We take 12 crystals that contain tin and compare their band gaps, calculated with MS2 using VASP. The crystal structures were relaxed beforehand with PBE, a different method from the one used here. The mean atomic mass column comes from the formula alone, not from the calculations.

| crystal | structure | band gap (eV) | mean atomic mass (u) |
|---|---|---|---|
| Si6SnC7 | R3m | 0.8 | 26.52 |
| SnSiO4 | P2_1 | 2.9 | 35.13 |
| Zr2SiSnO8 | I-4m2 | 3.6 | 38.10 |
| Zr2Si2GeSnN8 | Pm | 2.1 | 38.72 |
| GeSn3O8 | C2/m | 0.9 | 46.40 |
| Sr2ZrSnO6 | I4/m | 4.3 | 48.12 |
| Sr2RuSnO6 | I4/m | 0.5 | 49.10 |
| SnO2 | P6_222 | 2.1 | 50.24 |
| Si4GeSn | Imm2 | 0.7 | 50.61 |
| GeSnSe2O2 | Cmmm | 0.0 | 63.55 |
| BaCuSnTe4 | I-4 | 0.0 | 118.57 |
| AuSn | NiAs type | 0.0 | 157.84 |

On the whole, the crystals with a higher mean atomic mass are the ones with a smaller band gap. Sr2ZrSnO6 breaks this: its mean atomic mass is higher than that of Si6SnC7, 48.12 u against 26.52 u, yet its band gap is larger, 4.3 eV against 0.8 eV. The mean band gap is 3.3 eV for the 3 crystals that contain zirconium and 0.9 eV for all the others.